This table holds calculated elastic constant C13, elastic constant C11 and formation energy for 12 crystals that contain bismuth. The method is PET-MAD-S 1.6+D3(BJ), and the program is UPET 0.3.1. Not all of these crystals are necessarily makeable, and the calculations do not show which are. Some exist only on paper.

\begin{tabular}{lrrr}
\hline
crystal & C13 (GPa) & C11 (GPa) & formation energy (eV/atom) \\
\hline
ZnHgBiI (P3m1) & 17.1 & 45.0 & -0.1628 \\
Bi5SbTe6 (P3m1) & 22.6 & 60.4 & -0.2160 \\
BiSbTe3 (R3m) & 19.1 & 56.8 & -0.2197 \\
CuBiPCl (P3m1) & 13.6 & 72.7 & -0.2982 \\
AgBiPCl (R3m) & 45.1 & 74.6 & -0.3082 \\
Bi3SbSe6 (R3m) & 22.5 & 73.4 & -0.4083 \\
Bi2TeSeS (R3m) & 22.8 & 80.7 & -0.4309 \\
Bi3SbS6 (R3m) & 23.2 & 87.3 & -0.4576 \\
BiSbI6 (R3) & 5.6 & 24.4 & -0.7266 \\
ZnAlBiS4 (I-4) & 28.7 & 56.0 & -0.8263 \\
Li3BiSe3 (R3c) & 11.9 & 53.5 & -1.0494 \\
NaBiF4 (R-3m) & 32.0 & 117.7 & -2.7432 \\
\hline
\end{tabular}

Crystals with a higher elastic constant C13 mostly have a higher elastic constant C11 too. ZnAlBiS4 and Bi3SbSe6 go against this. ZnAlBiS4 has the higher elastic constant C13, 28.7 GPa to 22.5 GPa, while its elastic constant C11 of 56.0 GPa is lower than the 73.4 GPa of Bi3SbSe6. The elastic constant C11 ranges from 24.4 GPa for BiSbI6 up to 117.7 GPa for NaBiF4.